## Volume per atom and degree of spin polarisation near the Fermi level for a set of crystals that contain cobalt

Listed below are 8 crystals that contain cobalt together with their volume per atom and degree of spin polarisation near the Fermi level, as calculated in Quantum ESPRESSO at the PBEsol level.

\begin{tabular}{lrrr}
\hline
crystal & structure & volume per atom (Å³) & degree of spin polarisation (\%) \\
\hline
CoPdPt & Imm2 & 13.6 & 56 \\
Fe3Co2Pt & P4/mmm & 11.8 & 54 \\
ZnCo4Ge3 & R3 & 11.9 & 44 \\
Co3Ru & P6\_3/mmc & 10.9 & 25 \\
CoRu & Cmmm & 12.4 & 20 \\
Al2CoRh & P4/mmm & 12.3 & 15 \\
Fe2CoPt2Ru3 & Pmm2 & 12.9 & 5 \\
AlCoPtRu2 & I4mm & 13.2 & 0 \\
\hline
\end{tabular}

For the volume per atom, the extremes are CoPdPt (13.6 Å³) and Co3Ru (10.9 Å³), the former being the largest and the latter the smallest. Sorting the crystals by degree of spin polarisation near the Fermi level does not bring any clear order to the volume per atom. The mean volume per atom is 12.9 Å³ among the 4 crystals that contain platinum and 11.9 Å³ among those that do not.